## Volume per atom and band gap for a set of crystals that contain phosphorus

This table contains 8 crystals that contain phosphorus together with their volume per atom and band gap, each calculated with r2SCAN+rVV10 as implemented in VASP.

```
crystal     structure  volume per atom (Å³)  band gap (eV)
AgWP2Se6           C2                 23.97            0.0
AlIn2P3          P3m1                 23.68            1.7
Ga2AsP         Pmn2_1                 21.27            1.6
AlP       zinc blende                 20.38            1.9
TaNbP2           Pmm2                 15.81            0.0
SnPHO3             Cc                 13.76            3.7
Ga2PN           P-3m1                 12.92            0.0
AlB5PN5            Cm                 11.96            0.0
```

AgWP2Se6 has the largest volume per atom of all entries, 23.97 Å³, while AlB5PN5 has the smallest volume per atom, 11.96 Å³. Within this table, the volume per atom cannot be inferred from the band gap. The two show no clear trend. Synthesizability is not addressed by calculations of this type, and some of these crystals are hypothetical.